**Density of states near the Fermi level, mean nearest-neighbour distance and formation energy of crystals of space group P4mm**

The table lists density of states near the Fermi level, mean nearest-neighbour distance and formation energy for 15 crystals of space group P4mm, all calculated with PBEsol in CP2K.

```
crystal      DOS within 0.2 eV of the Fermi level (states/eV per atom)  mean nearest-neighbour distance (Å)  formation energy (eV/atom)
TiTaMo2                                                            1.0                               2.7241                       -0.10
BaTiAg2Sb4                                                         0.6                               2.9696                       -0.28
BaNbAg2Sb4                                                         0.4                               2.9580                       -0.17
TaCo3Ru3W                                                          0.9                               2.5737                       -0.12
TiPbSe3                                                            0.2                               2.5344                       -0.67
BaScAg2Sb4                                                         0.6                               3.0224                       -0.47
CaSnS3                                                             0.2                               2.5516                       -0.89
ZrNbPb2O6                                                          0.3                               2.1139                       -2.28
NbSnPb2O6                                                          0.1                               2.0919                       -1.68
CoPd3Si2Ge2                                                        0.2                               2.4789                       -0.38
CoPt3Si2Ge2                                                        0.2                               2.4775                       -0.40
TiTaW2                                                             1.1                               2.7336                       -0.01
CoNi3Si2Ge2                                                        0.2                               2.3510                       -0.31
BaZrAg2Sb4                                                         0.4                               3.0002                       -0.43
Al5Ni3CuRh                                                         0.4                               2.5115                       -0.65
```

Of the crystals in the table, TiTaW2 has the highest formation energy, -0.01 eV/atom, and ZrNbPb2O6 the lowest formation energy, -2.28 eV/atom. In most cases, the formation energy is higher where the density of states near the Fermi level is higher. Against the trend, the formation energy of Al5Ni3CuRh (-0.65 eV/atom) is lower than that of CoNi3Si2Ge2 (-0.31 eV/atom), even though the density of states near the Fermi level of Al5Ni3CuRh is higher, 0.4 states/eV per atom against 0.2 states/eV per atom.